Computed maximum atomic spin moment, gap between filled and empty levels, outward shift of the neighbours and maximum shift of a host atom in point defects in crystals that contain hydrogen

Here you find 10 point defects in crystals that contain hydrogen with their maximum atomic spin moment, gap between filled and empty levels, outward shift of the neighbours and maximum shift of a host atom, all calculated with PBEsol using VASP.

```
crystal	crystal structure	defect	max. spin moment of an atom (μB)	gap between filled and empty levels (eV)	mean outward shift of neighbours (Å)	max. shift of a host atom (Å)
K4NiPtH4	P4/mmm	K vacancy (5-fold site), cell of 29 atoms	0.41	0.000	0.140	0.91
CsKMnH6	F-43m	K vacancy, cell of 35 atoms	2.62	0.000	0.418	0.42
LiH2N	I-4	Li vacancy (4-fold site), cell of 31 atoms	0.14	0.000	0.129	0.41
NaCaSiHO4	P2_1	Na vacancy, cell of 31 atoms	0.15	0.000	0.003	0.33
CsPH2O4	P2_1/m	Cs vacancy, cell of 31 atoms	0.14	0.059	-0.016	0.23
KH	rock salt	K vacancy, cell of 31 atoms	0.04	0.000	0.192	0.19
Mg2FeH6	Fm-3m	H vacancy, cell of 35 atoms	0.49	0.246	0.004	0.09
LiH	rock salt	H vacancy, cell of 53 atoms	0.01	0.506	0.052	0.05
KMgH3	cubic perovskite	H vacancy, cell of 39 atoms	0.03	0.236	0.009	0.03
Mg3H3N	Pm-3m	H vacancy, cell of 55 atoms	0.02	0.688	0.028	0.03
```

A mean gap between filled and empty levels of 0.390 eV holds for the 3 crystals that contain magnesium, and one of 0.081 eV for all others. In most cases, the crystals whose maximum shift of a host atom is larger are those whose gap between filled and empty levels is smaller. Among the exceptions I count the H vacancy in LiH and the H vacancy in KMgH3. Here the crystal with the larger maximum shift of a host atom, the H vacancy in LiH (0.05 Å against 0.03 Å), has the larger gap between filled and empty levels (0.506 eV against 0.236 eV).